For 12 films with (100) faces, the table gives the work function, net spin moment per atom and density of states near the Fermi level as calculated in Quantum ESPRESSO at the PBE level.

| crystal | crystal structure | film | work function (eV) | net moment per atom (μB) | DOS within 0.2 eV of the Fermi level (states/eV per atom) |
|---|---|---|---|---|---|
| Ti3CuSi2(100) | – | 10 Å, Cu at the surface | 3.085 | 0.12 | 0.789 |
| TiTaO4(100) | I-4m2 | 7.9 Å | 3.579 | 0.06 | 0.421 |
| Ti5Co2Cu3(100) | – | 8 Å, Co at the surface | 3.768 | 0.07 | 1.084 |
| YMnAs2(100) | P4/nmm | 7.7 Å | 3.858 | 0.57 | 0.576 |
| TiFeB2(100) | Pmn2_1 | 9.1 Å | 4.149 | 0.18 | 0.591 |
| MoO2(100) | P4_2/mnm | 4.7 Å | 4.398 | 0.50 | 0.710 |
| TiFeSb4(100) | I422 | 6.6 Å | 4.804 | 0.27 | 0.855 |
| MnP(100) | – | 8 Å, P at the surface | 4.853 | 1.06 | 0.684 |
| CoCu(100) | C2/m | 12.3 Å | 4.859 | 0.84 | 0.896 |
| FeNi(100) | C2/m | 12.3 Å | 4.905 | 1.68 | 1.023 |
| V3Mn3S2O10(100) | – | 10 Å, S at the surface | 5.899 | 0.67 | 0.265 |
| CrO2(100) | P4_2/mnm | 8.9 Å | 6.088 | 0.67 | 0.383 |

Compared pair by pair, the crystal whose net spin moment per atom is larger usually has the larger work function too. MnP(100) and V3Mn3S2O10(100) go against this tendency. MnP(100) has the larger net spin moment per atom (1.06 μB against 0.67 μB), yet its work function is smaller: 4.853 eV against 5.899 eV. The net spin moment per atom is largest for FeNi(100), at 1.68 μB, and smallest for TiTaO4(100), at 0.06 μB.